For this exercise we computed the density of states near the Fermi level, mean nearest-neighbour distance and work function of 8 films with (001) faces with BLYP, using SIESTA 5.4.2, and collected the results in the following table.

```json
[
  {"crystal": "Ti2Ru3O10(001)", "film": "8 Å, Ti at the surface", "DOS within 0.2 eV of the Fermi level (states/eV per atom)": 0.516, "mean nearest-neighbour distance (Å)": 1.8765, "work function (eV)": 4.638},
  {"crystal": "Nb2Ru3O10(001)", "film": "8 Å, Nb at the surface", "DOS within 0.2 eV of the Fermi level (states/eV per atom)": 0.261, "mean nearest-neighbour distance (Å)": 1.8999, "work function (eV)": 5.204},
  {"crystal": "RuO2(001)", "film": "8 Å, Ru at the surface", "DOS within 0.2 eV of the Fermi level (states/eV per atom)": 0.507, "mean nearest-neighbour distance (Å)": 1.9044, "work function (eV)": 4.224},
  {"crystal": "Ir2Ru3O10(001)", "film": "8 Å, Ir at the surface", "DOS within 0.2 eV of the Fermi level (states/eV per atom)": 0.855, "mean nearest-neighbour distance (Å)": 1.9162, "work function (eV)": 4.354},
  {"crystal": "FeNiCu3(001)", "film": "11 Å, Fe at the surface", "DOS within 0.2 eV of the Fermi level (states/eV per atom)": 0.725, "mean nearest-neighbour distance (Å)": 2.4802, "work function (eV)": 3.410},
  {"crystal": "NiCu4(001)", "film": "11 Å, Cu at the surface", "DOS within 0.2 eV of the Fermi level (states/eV per atom)": 0.480, "mean nearest-neighbour distance (Å)": 2.5095, "work function (eV)": 4.050},
  {"crystal": "NiCu3Ag(001)", "film": "11 Å, Ag at the surface", "DOS within 0.2 eV of the Fermi level (states/eV per atom)": 0.464, "mean nearest-neighbour distance (Å)": 2.5262, "work function (eV)": 3.769},
  {"crystal": "AlNiCu3(001)", "film": "11 Å, Al at the surface", "DOS within 0.2 eV of the Fermi level (states/eV per atom)": 0.445, "mean nearest-neighbour distance (Å)": 2.5367, "work function (eV)": 3.827}
]
```

There is a general tendency in the table for the mean nearest-neighbour distance to decrease as the work function increases. Contrary to this tendency, AlNiCu3(001) has a larger work function than FeNiCu3(001) (3.827 eV against 3.410 eV), while its mean nearest-neighbour distance is larger (2.5367 Å against 2.4802 Å). The work function ranges from 3.410 eV for FeNiCu3(001) up to 5.204 eV for Nb2Ru3O10(001). For the 4 crystals in the table that contain copper, the work function averages 3.764 eV. The other crystals have a mean work function of 4.605 eV.